# Calculated maximum gap near the Fermi level and maximum atomic spin moment, point defects in crystals that contain sulfur

This entry records the maximum gap near the Fermi level and maximum atomic spin moment of 6 point defects in crystals that contain sulfur. The values came from SCAN+rVV10 calculations run in VASP 6.6.1. Geometry: relaxed with r2SCAN prior to the calculations recorded here.

```
crystal    crystal structure                      defect  max. gap near the Fermi level (eV)  max. spin moment of an atom (μB)
Ag2SO3                P2_1/c  Bi-doped, cell of 48 atoms                                2.02                              0.15
ZnS                 wurtzite  Bi-doped, cell of 36 atoms                                1.92                              0.29
SnS2                   I-42d  Bi-doped, cell of 30 atoms                                1.25                              0.15
CdAg2SiS4             Pmn2_1  Ga-doped, cell of 32 atoms                                0.69                              0.30
BiAs2S4                   P1  Ge-doped, cell of 28 atoms                                0.57                              0.18
PtS                 P4_2/mmc  Si-doped, cell of 32 atoms                                0.43                              0.15
```

No clear tendency linked the maximum gap near the Fermi level to the maximum atomic spin moment among these crystals. The maximum gap near the Fermi level ranged from 0.43 eV for Si-doped PtS up to 2.02 eV for Bi-doped Ag2SO3.